Here we collect 8 crystals that contain zirconium. For each one the table gives the density of states near the Fermi level and formation energy, calculated with r2SCAN using the unnamed code.

| crystal | structure | DOS within 0.2 eV of the Fermi level (states/eV per atom) | formation energy (eV/atom) |
|---|---|---|---|
| LiZrTa | P6_3/mmc | 1.4 | 0.396 |
| Zr2Cu | I4/mmm | 0.6 | -0.137 |
| ZrTi2VN2 | Amm2 | 0.5 | -1.261 |
| Zr3Al3PdRh2 | P-62m | 0.5 | -0.900 |
| ZrTi2N3 | I4/mmm | 0.4 | -1.890 |
| ScZrGa2Ge2 | Amm2 | 0.4 | -0.574 |
| ZrTiN2 | R-3m | 0.3 | -1.894 |
| ZrHfN2 | C2/m | 0.2 | -1.919 |

Among these crystals, LiZrTa has the highest density of states near the Fermi level (1.4 states/eV per atom) and ZrHfN2 the lowest (0.2 states/eV per atom). Crystals with a higher formation energy tend to have a higher density of states near the Fermi level as well, though not in every case. Not every pair follows this. For ScZrGa2Ge2 the formation energy is -0.574 eV/atom and the density of states near the Fermi level is 0.4 states/eV per atom. For ZrTi2VN2 they are -1.261 eV/atom and 0.5 states/eV per atom. So the higher formation energy here comes with the lower density of states near the Fermi level. Taking only the 4 crystals that contain nitrogen, the mean density of states near the Fermi level comes to 0.3 states/eV per atom. The rest of the table gives 0.7 states/eV per atom.